**Elastic constant C13, elastic constant C12, elastic constant C33 and minimum optical phonon frequency of crystals of three elements**

For 13 crystals of three elements, the table gives elastic constant C13, elastic constant C12, elastic constant C33 and minimum optical phonon frequency. The values come from PET-OMAD-S+D3(BJ) calculations run in UPET 0.3.1.

| crystal | structure | C13 (GPa) | C12 (GPa) | C33 (GPa) | min. optical phonon at Γ (cm⁻¹) |
|---|---|---|---|---|---|
| Sc5In3N8 | P3m1 | 95.46 | 160.9 | 285 | 74 |
| Hf3Ge3N8 | R-3m | 120.39 | 131.6 | 446 | 56 |
| ScInN2 | R-3m | 104.25 | 130.6 | 358 | 158 |
| Si5PbC6 | P31m | 60.73 | 116.0 | 498 | 157 |
| MgSnN2 | I-42d | 112.69 | 107.2 | 180 | 159 |
| W4TeS7 | P3m1 | 22.29 | 62.6 | 100 | 21 |
| CdZnS2 | P3m1 | 50.46 | 56.5 | 130 | 50 |
| Ga5In2P7 | R3m | 44.45 | 51.7 | 156 | 34 |
| Cd2PI | P3m1 | 12.36 | 44.0 | 56 | 33 |
| AlIn4As5 | R3m | 38.04 | 43.3 | 111 | 31 |
| W4Te3Se5 | P3m1 | 24.45 | 35.8 | 103 | 20 |
| Ca2BrCl3 | P-6m2 | 1.40 | 34.0 | 124 | 29 |
| Al2SbAs | P-4m2 | 48.58 | 26.4 | 92 | 73 |

Elastic constant C13 ranges from 1.40 GPa for Ca2BrCl3 up to 120.39 GPa for Hf3Ge3N8. On the whole, elastic constant C13 follows minimum optical phonon frequency: where the minimum optical phonon frequency is higher, the elastic constant C13 tends to be higher. The trend does not hold for Si5PbC6 and Hf3Ge3N8. Although the minimum optical phonon frequency of Si5PbC6 is higher (157 cm⁻¹ versus 56 cm⁻¹), its elastic constant C13 is lower (60.73 GPa versus 120.39 GPa).